The following table gives mean nearest-neighbour distance, maximum zone-centre phonon frequency without LO shift and minimum optical phonon frequency for 18 crystals that contain hydrogen. These are calculated values, obtained with SevenNet at the SevenNet-l3i5+D3(BJ) level.

```
crystal          structure  mean nearest-neighbour distance (Å)  max. phonon at Γ, no LO shift (cm⁻¹)  min. optical phonon at Γ (cm⁻¹)
CaMgH4O4              C2/m                                 1.22                                  3749                             -336
MgZnH4O4              C2/m                                 1.20                                  3720                              134
Na2InH4IO4          P4/nmm                                 1.45                                  3526                               56
RbInH8N4              P4/n                                 1.24                                  3479                               36
CuH12C4Br2N20         P4nc                                 1.24                                  3443                              -26
CuH12C4N20F2          P4nc                                 1.21                                  3434                              -31
SiH22C16Br6N2F2        P-1                                 1.31                                  3188                               18
KPH2SeO3                Cm                                 1.53                                  2503                               77
KPTeH2O3                Cm                                 1.56                                  2434                               65
Na2CaH2Cl2          P4/mmm                                 2.53                                  1671                             -401
LiLaH2F2               R3m                                 2.11                                  1295                              -93
LiNbSbHO6               R3                                 1.76                                  1263                            -1364
K2CaH2Cl2           P4/mmm                                 2.62                                  1207                              -42
Li3AgH4               R-3m                                 2.03                                  1188                             -298
CaHBr               P4/nmm                                 2.53                                  1172                               81
Rb2CaH2Cl2          P4/mmm                                 2.69                                   979                               38
Cs2CaH2Cl2          P4/mmm                                 2.77                                   740                               33
NaAgHI                P4mm                                 2.58                                   593                             -732
```

For mean nearest-neighbour distance, the extremes are Cs2CaH2Cl2 at 2.77 Å and MgZnH4O4 at 1.20 Å, the former being the largest and the latter the smallest in the table. On the whole, crystals with a higher maximum zone-centre phonon frequency without LO shift have a smaller mean nearest-neighbour distance. Na2InH4IO4 and CuH12C4N20F2 are an exception: the maximum zone-centre phonon frequency without LO shift of Na2InH4IO4 is higher (3526 cm⁻¹ against 3434 cm⁻¹), but its mean nearest-neighbour distance of 1.45 Å is larger than that of CuH12C4N20F2 (1.21 Å). The comparison of Na2CaH2Cl2 with Li3AgH4 also runs counter to the pattern. The maximum zone-centre phonon frequency without LO shift is higher for Na2CaH2Cl2 (1671 cm⁻¹ against 1188 cm⁻¹), whereas the mean nearest-neighbour distance of Na2CaH2Cl2 is larger (2.53 Å against 2.03 Å). Where the table gives a phonon frequency below zero, this is an imaginary frequency, and the structure cannot be regarded as stable in this form.